For 12 crystals of three elements, the density, formation energy and mean nearest-neighbour distance given here were calculated with PBEsol, using SIESTA. The mean atomic mass is not a result of the calculations but follows directly from the formula.

<table>
<tr><th>crystal</th><th>density (g/cm³)</th><th>formation energy (eV/atom)</th><th>mean atomic mass (u)</th><th>mean nearest-neighbour distance (Å)</th></tr>
<tr><td>ZrCuGe2 (P4/nmm)</td><td>7.7</td><td>-0.55</td><td>75.01</td><td>2.6018</td></tr>
<tr><td>MgNiTe4 (P2_1/c)</td><td>6.5</td><td>-0.27</td><td>98.90</td><td>2.6505</td></tr>
<tr><td>HfNbP2 (P-3m1)</td><td>8.3</td><td>-1.13</td><td>83.34</td><td>2.5203</td></tr>
<tr><td>SiGeSn2 (Pmm2)</td><td>5.0</td><td>0.11</td><td>84.53</td><td>2.5655</td></tr>
<tr><td>GaCuO2 (R-3m)</td><td>6.2</td><td>-1.39</td><td>41.32</td><td>1.8863</td></tr>
<tr><td>HfWN2 (P-6)</td><td>14.2</td><td>-1.42</td><td>97.59</td><td>2.0864</td></tr>
<tr><td>TiZnCl6 (R-3)</td><td>3.2</td><td>-1.50</td><td>40.74</td><td>2.3554</td></tr>
<tr><td>BaTaO3 (cubic perovskite)</td><td>9.0</td><td>-3.12</td><td>73.26</td><td>2.2074</td></tr>
<tr><td>TiCrC2 (R-3m)</td><td>5.7</td><td>-0.48</td><td>30.97</td><td>2.0609</td></tr>
<tr><td>TaW3Si8 (Pmmm)</td><td>9.7</td><td>-0.47</td><td>79.76</td><td>2.6208</td></tr>
<tr><td>AuPd2Pt12 (C2/m)</td><td>20.2</td><td>0.00</td><td>183.38</td><td>2.7585</td></tr>
<tr><td>Ta3P2C (Amm2)</td><td>11.0</td><td>-0.29</td><td>102.80</td><td>2.2458</td></tr>
</table>

The density and the mean atomic mass tend to rise together: a higher density usually comes with a higher mean atomic mass. BaTaO3 goes against this trend. Its density is higher than that of SiGeSn2, 9.0 g/cm³ against 5.0 g/cm³. Yet its mean atomic mass is lower, 73.26 u against 84.53 u. Density is the mean atomic mass divided by the volume per atom. For SiGeSn2 the volume per atom is 28.103 Å³, and for BaTaO3 it is 13.553 Å³. The extra room taken by each atom of SiGeSn2 makes it the less dense crystal even though its atoms are heavier. The tendency is broken again by TaW3Si8 and MgNiTe4. With 9.7 g/cm³, the density of TaW3Si8 is higher than the 6.5 g/cm³ of MgNiTe4, whereas its mean atomic mass is lower, at 79.76 u compared with 98.90 u. Each atom of MgNiTe4 takes up more room than one of TaW3Si8 (25.111 Å³ against 13.677 Å³). Because density is mean atomic mass over volume per atom, this explains why MgNiTe4 is less dense despite its heavier atoms. At 20.2 g/cm³, the density of AuPd2Pt12 is the highest listed here. The lowest value, 3.2 g/cm³, is that of TiZnCl6.